Mean nearest-neighbour distance and surface energy of films with (11-20) faces from calculation

All values of mean nearest-neighbour distance and surface energy in the table refer to 9 films with (11-20) faces and were computed with MACE at the MACE-MPA-0 level.

```
crystal            crystal structure    film  mean nearest-neighbour distance (Å)  surface energy (J/m²)
TiW2(11-20)                CdI2 type  11.1 Å                                2.709                   2.77
Al2O3(11-20)                     R3m   7.6 Å                                1.802                   1.42
LiGaO2(11-20)                   R-3m   5.8 Å                                1.936                   1.39
CaSnO3(11-20)                    R-3  11.0 Å                                2.108                   1.14
InCuO2(11-20)                   R-3m   6.7 Å                                1.923                   0.81
ZnS(11-20)                    P6_3mc   9.6 Å                                2.313                   0.42
Ga2InSb2As(11-20)               P3m1   8.8 Å                                2.606                   0.36
ZnCdHgS3(11-20)                 P3m1   8.0 Å                                2.430                   0.23
InBP2(11-20)                     R3m   3.6 Å                                2.045                   0.17
```

Among the crystals in the table, TiW2(11-20) has the highest surface energy (2.77 J/m²), whereas InBP2(11-20) has the lowest (0.17 J/m²). No systematic connection between the surface energy and the mean nearest-neighbour distance is apparent in these data.